## Exercise on crystals of space group P6_322: transverse speed of sound, lattice parameter a and Young's modulus

Using VASP at the PBEsol level, we computed the transverse speed of sound, lattice parameter a and Young's modulus of 9 crystals of space group P6_322. The table collects these results. The mean atomic mass is included for comparison. It is taken from the formula and does not depend on the calculations.

| crystal | transverse speed of sound (km/s) | a (Å) | mean atomic mass (u) | Young's modulus (GPa) |
|---|---|---|---|---|
| Pt3N | 1.2 | 5.18 | 150 | 80.4 |
| MgNi2Te3 | 1.8 | 7.11 | 87 | 65.0 |
| Cu5W | 2.1 | 4.45 | 84 | 141.6 |
| TaAl5 | 3.5 | 4.98 | 53 | 170.2 |
| Hf3CN2 | 3.5 | 5.45 | 96 | 426.5 |
| LiTaO3 | 3.9 | 4.98 | 47 | 296.7 |
| Ti3N | 3.9 | 5.09 | 39 | 196.6 |
| Al5W | 4.2 | 4.88 | 53 | 246.5 |
| Al5Mo | 4.9 | 4.88 | 38 | 237.7 |

The Young's modulus ranges from 65.0 GPa for MgNi2Te3 to 426.5 GPa for Hf3CN2. In most cases, the crystal with the higher Young's modulus also has the higher transverse speed of sound. Hf3CN2 and Al5Mo go against this. The Young's modulus is higher for Hf3CN2 (426.5 GPa) than for Al5Mo (237.7 GPa), whereas the transverse speed of sound of Hf3CN2, 3.5 km/s, is lower than that of Al5Mo, 4.9 km/s.